**Films that contain nickel: calculated surface energy and work function**

The table lists surface energy and work function for 10 films that contain nickel. All values were calculated with r2SCAN in the unnamed plane-wave code.

| crystal | crystal structure | film | surface energy (J/m²) | work function (eV) |
|---|---|---|---|---|
| NiRu2Si6(100) | Immm | 7.7 Å | 1.4 | 4.949 |
| NiRhAs(100) | P4/nmm | 12.4 Å | 1.7 | 4.878 |
| NiPtSiGe(010) | P2_1/m | 7.2 Å | 1.6 | 4.806 |
| NiSi(001) | P2_13 | 8.9 Å | 0.9 | 4.804 |
| CoNiGe2(010) | Pmn2_1 | 21.3 Å | 2.4 | 4.759 |
| Ta2Ni3(110) | P4/nmm | 8.9 Å | 2.4 | 4.755 |
| Al3Ni2Au3(110) | P4mm | 4.6 Å | 1.0 | 4.676 |
| Ni2SiGe(001) | P2_1 | 9.2 Å | 0.7 | 4.630 |
| AlNi(11-20) | R-3m | 6.8 Å | 1.9 | 4.367 |
| MgNi2Sn(110) | Heusler | 10.8 Å | 1.1 | 4.208 |

The work function ranges from 4.208 eV for MgNi2Sn(110) to 4.949 eV for NiRu2Si6(100). Knowing the work function of a crystal here says little about its surface energy. A similar work function does not mean a similar surface energy. NiPtSiGe(010) and NiSi(001) have 4.806 eV and 4.804 eV, but 1.6 J/m² and 0.9 J/m².